Elastic constant C11, elastic constant C44 and formation energy of crystals of space group R3 that contain nitrogen

Calculated values of elastic constant C11, elastic constant C44 and formation energy are given for 9 crystals of space group R3 that contain nitrogen. The calculations used PET-MAD-S 1.6 in UPET.

```
crystal   C11 (GPa)  C44 (GPa)  formation energy (eV/atom)
Hf3Ge3N8        194         44                      −0.841
Si3Ge3N8        458        116                      −0.658
Ge3Sn3N8        250         61                       0.106
Ga2BN3          422        119                      −0.622
Zr6CN3          329        112                      −1.474
TaWMoN3         478        124                      −0.650
Zr3Ge3N8        222         64                      −0.801
Si3Pb3N8        200         47                       0.139
Zr3Si3N8        281         74                      −1.318
```

The elastic constant C44 of TaWMoN3 is the highest in the table, at 124 GPa, and that of Hf3Ge3N8 the lowest, at 44 GPa. The elastic constant C44 and the elastic constant C11 broadly move together: crystals with a higher elastic constant C44 generally have a higher elastic constant C11. For Ga2BN3 and Si3Ge3N8 the order is different: Ga2BN3 has the higher elastic constant C44 (119 GPa versus 116 GPa), while its elastic constant C11 (422 GPa) is lower than that of Si3Ge3N8 (458 GPa).